Calculations with PBE in GPAW yielded the maximum shift of a host atom, outward shift of the neighbours, gap between filled and empty levels and defect formation energy of 10 point defects in crystals that contain silicon, which are listed below.

```
crystal    crystal structure                                             defect  max. shift of a host atom (Å)  mean outward shift of neighbours (Å)  gap between filled and empty levels (eV)  defect formation energy (eV)
ZrSiO4                I4_1/a                       Zr vacancy, cell of 23 atoms                            0.3                                   0.1                                     0.000                        16.477
Si4GeC5                   Cm          C vacancy (site 3 of 5), cell of 29 atoms                            0.1                                   0.0                                     0.000                         4.217
SiGe                   I-4m2        Ge vacancy (next to 4 Si), cell of 29 atoms                            0.2                                  -0.2                                     0.000                         3.543
Si3Ge3N8                 P-6                Ge-on-Si antisite, cell of 28 atoms                            0.1                                   0.1                                     2.886                         2.418
SiGe2C3                   Cm   Si-on-C antisite (site 3 of 3), cell of 36 atoms                            0.3                                   0.3                                     0.034                         0.731
Si5Ge6Sn                P3m1  Sn-on-Ge antisite (site 6 of 6), cell of 36 atoms                            0.1                                   0.1                                     0.000                         0.337
Si7Ge                  P-43m                Si-on-Ge antisite, cell of 32 atoms                            0.0                                   0.0                                     0.505                        -0.086
Si7Sn                  P-4m2  Sn-on-Si antisite (site 1 of 4), cell of 32 atoms                            0.2                                   0.2                                     0.236                        -0.135
ZrHfSi2O8                I-4  Hf-on-Si antisite (site 2 of 2), cell of 24 atoms                            0.3                                   0.3                                     4.377                        -1.095
SiGe5N8                   Pm  Si-on-Ge antisite (site 5 of 5), cell of 28 atoms                            0.1                                  -0.1                                     2.212                        -2.195
```

Crystals with a larger gap between filled and empty levels tend to have a lower defect formation energy. One departure from the trend involves the Ge-on-Si antisite in Si3Ge3N8 and the Sn-on-Si antisite in Si7Sn: the Ge-on-Si antisite in Si3Ge3N8 has the larger gap between filled and empty levels of the two (2.886 eV versus 0.236 eV) but the higher defect formation energy (2.418 eV versus -0.135 eV).